### Crystals of three elements, bulk modulus and maximum zone-centre phonon frequency without LO shift

For each of 11 crystals of three elements, the table gives bulk modulus and maximum zone-centre phonon frequency without LO shift. These are PBEsol results obtained with VASP.

```
crystal   structure  bulk modulus (GPa)  max. phonon at Γ, no LO shift (cm⁻¹)
Al2CS          P3m1                95.4                                 727.3
BeCd2Se3         Cc                60.2                                 481.3
CsMgSb       P4/nmm                19.5                                 253.0
InAlN2       P4/mmm               211.9                                 629.5
TiTaAl2        Pmmm               143.3                                 321.5
SnSiO4         P2_1                25.3                                1103.9
NiPdSi2        Pmmn               176.4                                 417.8
NiPdSi         P3m1               121.4                                 368.7
TiNi2Sn     Heusler               174.2                                 216.9
Al2GaN3        P3m1               197.7                                 772.9
In3Ni2Cu       Cmmm               110.4                                 246.4
```

The highest maximum zone-centre phonon frequency without LO shift belongs to SnSiO4, at 1103.9 cm⁻¹. The lowest belongs to TiNi2Sn, at 216.9 cm⁻¹. In this table, bulk modulus does not follow maximum zone-centre phonon frequency without LO shift in any clear way.